I ran MACE-MPA-0 calculations in MACE 0.3.16 on 8 crystals that contain carbon, and the table below collects their longitudinal speed of sound, minimum optical phonon frequency and Poisson's ratio.

\begin{tabular}{lrrr}
\hline
crystal & longitudinal speed of sound (km/s) & min. optical phonon at Γ (cm⁻¹) & Poisson's ratio \\
\hline
Hf5P4C (R-3m) & 4.91 & 48.56 & 0.25 \\
In2CO (P4/mmm) & 5.16 & -44.02 & 0.32 \\
Ta3Si4Ge2C5 (Cm) & 5.25 & 50.26 & 0.28 \\
HfMoCN (P-6) & 5.52 & 84.96 & 0.39 \\
Hf2CrCN2 (I4/mmm) & 6.02 & 98.58 & 0.28 \\
ZrNb2CN2 (I4/mmm) & 7.01 & 70.94 & 0.41 \\
Zr5C2N3 (R-3m) & 8.34 & 99.29 & 0.23 \\
Ti4VCN4 (Immm) & 9.81 & 161.08 & 0.22 \\
\hline
\end{tabular}

I see a tendency for a higher longitudinal speed of sound to go with a higher minimum optical phonon frequency. It is not without exceptions. Compare In2CO with Hf5P4C: In2CO has the higher longitudinal speed of sound (5.16 km/s versus 4.91 km/s), but a minimum optical phonon frequency (−44.02 cm⁻¹) that is lower than that of Hf5P4C (48.56 cm⁻¹). With longitudinal speeds of sound of 5.16 km/s and 5.25 km/s, In2CO and Ta3Si4Ge2C5 are almost alike. Their minimum optical phonon frequencies, −44.02 cm⁻¹ and 50.26 cm⁻¹, are not.

A negative phonon frequency in the table denotes an imaginary one. It indicates that the structure, in this form, is not stable. Caveat: calculations of this kind say nothing about whether all of these crystals can be made, and some have only been described on paper.